Calculated values: minimum optical phonon frequency, maximum zone-centre phonon frequency without LO shift and elastic constant C13 of crystals of three elements

The table below lists the minimum optical phonon frequency, maximum zone-centre phonon frequency without LO shift and elastic constant C13 of 10 crystals of three elements, calculated with Stillinger-Weber in LAMMPS 22 Jul 2025.

```
crystal   structure  min. optical phonon at Γ (cm⁻¹)  max. phonon at Γ, no LO shift (cm⁻¹)  C13 (GPa)
Cd5Te4Se        R3m                               31                                   234       27.7
ZnHg3Te4      P-4m2                               35                                   257       36.1
Zn5Te4Se        I-4                               82                                   304       48.1
Hg6Se5S          R3                               47                                   328       38.3
Hg2SeS          R3m                               50                                   339       42.1
Hg5Se2S3      I-4m2                               39                                   344       50.1
Cd3SeS2        P3m1                               70                                   372       30.1
Cd4HgS5         I-4                              101                                   377       41.7
Zn3Te2S        P3m1                               55                                   409       51.7
Zn3CdS4        P3m1                               58                                   460       57.1
```

In most cases, a crystal with a higher elastic constant C13 than another also has the higher maximum zone-centre phonon frequency without LO shift of the two. The tendency does not hold for Zn5Te4Se and Cd3SeS2: Zn5Te4Se has the higher elastic constant C13 of the two, 48.1 GPa against 30.1 GPa, but its maximum zone-centre phonon frequency without LO shift, 304 cm⁻¹, is lower than that of Cd3SeS2, 372 cm⁻¹. Similarly, Hg5Se2S3 has a higher elastic constant C13 than Cd4HgS5 (50.1 GPa and 41.7 GPa, respectively), whereas its maximum zone-centre phonon frequency without LO shift is lower, at 344 cm⁻¹ against 377 cm⁻¹ for Cd4HgS5. A mean elastic constant C13 of 48.2 GPa is found for the 4 crystals that contain zinc, against 38.3 GPa for all others in the table.